Calculated density and minimum direct gap of crystals that contain oxygen

Using CP2K with LDA, the density and minimum direct gap were calculated for 17 crystals that contain oxygen, and the results are collected below.

```
crystal,structure,density (g/cm³),minimum direct gap (eV)
Si2CO6,C2,3.074,7.38
Mg2SiO4,I4/mmm,3.712,4.34
TiSi2O6,C222,2.421,4.31
Sc2O3,R3m,3.909,3.54
ScInSiSnO7,P1,5.006,3.05
SnO2,C2,3.261,2.57
CdAs2O6,P-31m,6.054,2.44
SnSiO4,Cmmm,6.072,2.41
Sn2CO6,C2,5.417,2.23
PbTiO3,I4/m,7.235,1.99
ZnGeO3,R3c,6.666,1.87
MgZnO2,Pmn2_1,4.340,1.63
Ge3SnO8,C2/m,6.626,1.57
HgAs2O6,P-31m,7.303,1.47
Bi2SeO2,I4/mmm,9.684,1.37
VInPb2O6,Pmm2,8.025,1.15
Sc2Ge2O5,P-3m1,4.698,0.89
```

The highest density in the table belongs to Bi2SeO2 (9.684 g/cm³). The lowest belongs to TiSi2O6 (2.421 g/cm³). The table shows density and minimum direct gap moving in opposite directions: where the density is higher, the minimum direct gap is mostly smaller. PbTiO3 and Sc2Ge2O5 run against this tendency. The density of PbTiO3 is higher (7.235 g/cm³ against 4.698 g/cm³), yet its minimum direct gap is larger (1.99 eV against 0.89 eV). Of the crystals listed, 5 contain silicon. Their mean density is 4.057 g/cm³, while that of the others is 6.101 g/cm³.